The table below lists the formation energy and net spin moment per atom of 11 crystals that contain silicon, calculated with PBE in VASP.

\begin{tabular}{lrrr}
\hline
crystal & structure & formation energy (eV/atom) & net moment per atom (μB) \\
\hline
Mg3VAl9Si5 & P-62m & -0.009 & 0.00 \\
LuNi9Si4 & I4/mcm & -0.565 & 0.00 \\
ZrHfNiSi4 & Cmcm & -0.639 & 0.00 \\
Zr3Co2Si7 & Cmmm & -0.639 & 0.00 \\
LuMnSi3 & P6\_3/mmc & -0.444 & 0.21 \\
V5Fe5Si6 & Amm2 & -0.476 & 0.37 \\
NiMoSi & half-Heusler & 0.021 & 0.53 \\
Fe3Ni8Si5 & Pm-3m & -0.310 & 0.54 \\
Mn4Si3Sb5 & P-4m2 & 0.068 & 0.74 \\
Fe3Ni2Pd4Si3 & P-3m1 & -0.263 & 0.80 \\
Mn3Co9Si & P6\_3/mmc & 0.103 & 1.53 \\
\hline
\end{tabular}

If you split the table into the 3 crystals that contain manganese and the rest, the mean formation energy is -0.091 eV/atom for the first group and -0.360 eV/atom for the second. The formation energy and the net spin moment per atom tend to move together in this table, although not every pair of crystals follows the pattern. Not every pair fits. Take Mg3VAl9Si5 (formation energy -0.009 eV/atom, net spin moment per atom 0.00 μB) and V5Fe5Si6 (formation energy -0.476 eV/atom, net spin moment per atom 0.37 μB): Mg3VAl9Si5 has the higher formation energy, yet its net spin moment per atom is smaller.